For 17 crystals of space group P-6m2 the calculated elastic constant C33, elastic constant C44 and longitudinal speed of sound are given below. The calculations used PBEsol and were run in VASP 6.6.1.

| crystal | C33 (GPa) | C44 (GPa) | longitudinal speed of sound (km/s) |
|---|---|---|---|
| KSnPBr2 | 57.03 | 10.08 | 3.2 |
| Na2Be2SbAs | 44.15 | 15.60 | 4.8 |
| BaAgAs | 80.37 | 23.72 | 3.8 |
| BaAuAs | 83.44 | 26.35 | 3.5 |
| BaCuAs | 98.60 | 31.63 | 4.1 |
| Cu2SnBi | 144.11 | 42.81 | 3.7 |
| Zn3Pd | 194.13 | 46.23 | 4.3 |
| LuGaIn2O6 | 240.90 | 63.68 | 5.7 |
| NiIr3 | 550.44 | 92.06 | 5.1 |
| Y2ScAlO6 | 253.27 | 99.66 | 7.7 |
| SiC | 533.86 | 102.64 | 11.6 |
| TiTaCo6 | 482.37 | 112.19 | 6.2 |
| TiCo6W | 534.73 | 125.54 | 6.5 |
| HfNbN2 | 616.28 | 150.66 | 6.9 |
| Ta2MoN3 | 758.43 | 170.81 | 6.9 |
| Mo2AsP | 459.95 | 172.99 | 6.9 |
| Ta4NbP5 | 436.39 | 211.60 | 6.1 |

Crystals with a higher longitudinal speed of sound tend to have a higher elastic constant C44 as well, though not in every case. The tendency does not hold for Y2ScAlO6 and Ta4NbP5. Although Y2ScAlO6 has the higher longitudinal speed of sound, 7.7 km/s compared with 6.1 km/s, its elastic constant C44 of 99.66 GPa is lower than the 211.60 GPa of Ta4NbP5. SiC has the highest longitudinal speed of sound here, at 11.6 km/s, and KSnPBr2 the lowest, at 3.2 km/s. When one element is replaced by the next one down its group, the longitudinal speed of sound goes down every time: BaCuAs 4.1 km/s, BaAgAs 3.8 km/s, BaAuAs 3.5 km/s. Averaged over the 3 crystals that contain barium, the longitudinal speed of sound is 3.8 km/s. For the rest it is 6.1 km/s.